Listed here are 7 films that contain silicon together with their band gap and ionisation energy, which were computed with vdW-DF-cx using SIESTA 5.4.2. The crystal structures used here had been relaxed beforehand with PBE.

```
crystal         crystal structure              film  band gap (eV)  ionisation energy (eV)
Si2N2O(010)                Cmc2_1            11.1 Å          2.972                   6.639
Y2Si2O7(110)                 C2/m            16.3 Å          4.328                   6.203
ZnSiN2(11-20)                 R3m             4.6 Å          1.014                   5.478
Al4SiC2(11-20)               R-3m             7.1 Å          0.281                   4.072
SiGeO4(001)                P2_1/c             4.7 Å          4.087                   8.091
SiGe(100)                    Pmma   5.9 Å, H-capped          1.654                   4.786
Si2Ge(001)                   C2/m  19.2 Å, H-capped          0.761                   4.470
```

There is a general tendency for the band gap to be larger in crystals whose ionisation energy is higher. Si2N2O(010) and Y2Si2O7(110) go against this: Si2N2O(010) has the higher ionisation energy of the two (6.639 eV against 6.203 eV), yet its band gap is smaller (2.972 eV against 4.328 eV).